A comparison of band gap, Poisson's ratio, longitudinal speed of sound and elastic constant C44 across crystals that contain silicon

For this report I calculated the band gap, Poisson's ratio, longitudinal speed of sound and elastic constant C44 of 6 crystals that contain silicon, using PW91 in SIESTA 5.4.2, and the results are gathered in the table below. Measured band gaps are usually larger than those calculated with PW91.

| crystal | band gap (eV) | Poisson's ratio | longitudinal speed of sound (km/s) | C44 (GPa) |
|---|---|---|---|---|
| CrSi2 (P6_422) | 0.341 | 0.182 | 8.8 | 144 |
| Si3Ge5 (P-43m) | 0.261 | 0.203 | 5.9 | 64 |
| HfNiSi (half-Heusler) | 0.736 | 0.262 | 5.5 | 92 |
| Mo3Si (Pm-3n) | 0.000 | 0.284 | 6.9 | 107 |
| Ni3Si (Cu3Au type) | 0.000 | 0.291 | 7.0 | 145 |
| Nb3Si (Pm-3n) | 0.000 | 0.311 | 6.2 | 65 |

There is a general tendency for the Poisson's ratio to be lower where the band gap is larger. HfNiSi goes against this. Its band gap is larger than that of CrSi2 (0.736 eV against 0.341 eV), yet its Poisson's ratio is higher (0.262 against 0.182).